# Elastic constant C44 and mean nearest-neighbour distance for crystals that contain silver

For 6 crystals that contain silver, the table shows elastic constant C44 and mean nearest-neighbour distance. These are results of PBEsol calculations run in GPAW 26.7.0.

| crystal | structure | C44 (GPa) | mean nearest-neighbour distance (Å) |
|---|---|---|---|
| AgNO3 | R3m | 1.0 | 1.529 |
| AgO | P4_2/mmc | 5.1 | 2.119 |
| AgGaS2 | P-4m2 | 29.2 | 2.362 |
| LiAg | CsCl type | 35.7 | 2.704 |
| Zn2AlAgS4 | I-42m | 38.0 | 2.309 |
| ScGaAg2 | Heusler | 54.3 | 2.812 |

Crystals with a higher elastic constant C44 mostly have a larger mean nearest-neighbour distance as well. One exception: Zn2AlAgS4 has a higher elastic constant C44 than AgGaS2, 38.0 GPa against 29.2 GPa, but a smaller mean nearest-neighbour distance, 2.309 Å against 2.362 Å. At the top of the range in mean nearest-neighbour distance stands ScGaAg2, with 2.812 Å. At the bottom stands AgNO3, with 1.529 Å.